This brief covers 10 films with (001) faces. Their mean nearest-neighbour distance, work function and surface energy, as listed in the table, were calculated with PBE in the unnamed code.

```
crystal       crystal structure    film  mean nearest-neighbour distance (Å)  work function (eV)  surface energy (J/m²)
Sr2CuO3(001)               Immm  12.7 Å                               2.1508               2.193                  0.595
NaTl(001)                 Fd-3m  13.4 Å                               3.3423               3.001                  0.343
SrAg2Hg(001)               Cmcm  15.1 Å                               2.9628               3.670                  0.619
Al(001)                     fcc  10.1 Å                               2.8522               4.323                  0.980
Al9Ir2(001)              P2_1/c   8.7 Å                               2.4993               4.353                  1.582
Ni3Sn2(001)                Pnma   4.1 Å                               2.4998               4.488                  1.078
Ni3Te2(001)              P2_1/m  15.2 Å                               2.5131               4.582                  0.616
CoIrSi2(001)               P2_1  18.5 Å                               2.3660               4.604                  1.469
CoP2(001)                P2_1/c  10.2 Å                               2.1735               5.096                  1.215
Zr3HfO8(001)               Immm   3.5 Å                               2.0603               5.718                  1.814
```

- The largest work function in the table belongs to Zr3HfO8(001) (5.718 eV). The smallest belongs to Sr2CuO3(001) (2.193 eV).
- A higher surface energy is, for the most part, accompanied by a larger work function.
- The tendency does not hold for Al(001) and Ni3Te2(001). Although Al(001) has a higher surface energy (0.980 J/m², against 0.616 J/m² for Ni3Te2(001)), its work function of 4.323 eV is smaller than the 4.582 eV of Ni3Te2(001).